Below are elastic constant C13, elastic constant C12 and density of 9 crystals of space group I4mm that contain germanium. We calculated them with MACE 0.3.16 at the MACE-MPA-0 level.

| crystal | C13 (GPa) | C12 (GPa) | density (g/cm³) |
|---|---|---|---|
| Ta3MoSi4Ge4 | 78.01 | 48 | 9.549 |
| Pd4SiGe3 | 81.19 | 58 | 8.996 |
| LaCo2SiGe | 79.15 | 58 | 7.137 |
| TaMo3Si4Ge4 | 82.60 | 60 | 8.270 |
| CeCo2SiGe | 91.01 | 70 | 7.540 |
| Ni4SiGe3 | 98.31 | 72 | 7.793 |
| Pt4SiGe3 | 110.16 | 116 | 13.517 |
| HfMoGe | 136.91 | 150 | 11.001 |
| NbW4Si9Ge | 143.99 | 184 | 9.204 |

- Where the elastic constant C12 is higher, the elastic constant C13 is usually higher too.
- NbW4Si9Ge has the highest elastic constant C13 here (143.99 GPa). Ta3MoSi4Ge4 has the lowest (78.01 GPa).
- One element moves down its group in Ni4SiGe3 98.31 GPa, Pd4SiGe3 81.19 GPa, Pt4SiGe3 110.16 GPa. The elastic constant C13 does not follow this in a single direction.